Calculated density and mean nearest-neighbour distance for 8 crystals of space group Pm-3m are given in the table. The calculations used PW91 as implemented in GPAW. For clarity, the mean atomic mass is derived from the formula and is not a calculated result.

\begin{tabular}{lrrr}
\hline
crystal & mean atomic mass (u) & density (g/cm³) & mean nearest-neighbour distance (Å) \\
\hline
Mg3ZnO4 & 25.3 & 4.3 & 2.134 \\
Zr3VC4 & 46.6 & 6.4 & 2.295 \\
Zr3NbC4 & 51.8 & 6.9 & 2.320 \\
Zr3TaC4 & 62.8 & 8.4 & 2.318 \\
Zr4Se3S & 79.2 & 6.6 & 2.710 \\
Lu4Se3S & 121.1 & 9.3 & 2.788 \\
Pb4TeS3 & 131.6 & 7.5 & 3.081 \\
Pb4Te3S & 155.5 & 7.8 & 3.217 \\
\hline
\end{tabular}

Mg3ZnO4 shows the smallest mean nearest-neighbour distance (2.134 Å), and Pb4Te3S the largest (3.217 Å). On the whole, the mean atomic mass follows the mean nearest-neighbour distance: where the mean nearest-neighbour distance is larger, the mean atomic mass is usually higher too. An exception is Zr3NbC4: its mean nearest-neighbour distance (2.320 Å) is larger than that of Zr3TaC4 (2.318 Å), yet its mean atomic mass (51.8 u) is lower than that of Zr3TaC4 (62.8 u). Along Zr3VC4 2.295 Å, Zr3NbC4 2.320 Å, Zr3TaC4 2.318 Å, where a single element moves down its group, the mean nearest-neighbour distance goes up at some steps and down at others.